## Density and mean nearest-neighbour distance across crystals of three elements

Calculations with PET-MAD-S 1.6 in UPET 0.3.1 supplied the density and mean nearest-neighbour distance for the 10 crystals of three elements listed here. The mean atomic mass in the table is not a result of the calculations. It follows directly from the chemical formula.

| crystal | density (g/cm³) | mean nearest-neighbour distance (Å) | mean atomic mass (u) |
|---|---|---|---|
| Hf4WC5 (R-3m) | 13.3 | 2.269 | 95.79 |
| Ta3VB4 (Cm) | 12.3 | 2.106 | 79.63 |
| ZrTa2C3 (C2/m) | 11.5 | 2.250 | 81.53 |
| Zr2N2O (Pnma) | 6.7 | 2.228 | 45.29 |
| CdSn2Te3 (P-3m1) | 6.5 | 3.122 | 122.10 |
| WMoSe6 (P4mm) | 4.9 | 2.335 | 94.20 |
| GaCuS2 (R3m) | 4.8 | 2.308 | 49.35 |
| Li9Bi2Sb (Immm) | 4.6 | 2.848 | 50.18 |
| Sr3Nb2S7 (C2/m) | 3.9 | 2.590 | 56.09 |
| Cs3Na2Cl5 (P4/mmm) | 3.5 | 3.324 | 62.20 |

The table points to an inverse tendency: the density mostly declines as the mean nearest-neighbour distance grows. The tendency does not hold everywhere. For Hf4WC5, the mean nearest-neighbour distance is 2.269 Å, above the 2.228 Å of Zr2N2O, but the density of Hf4WC5, 13.3 g/cm³, is higher than that of Zr2N2O, 6.7 g/cm³. The mean nearest-neighbour distance ranges from 2.106 Å for Ta3VB4 to 3.324 Å for Cs3Na2Cl5.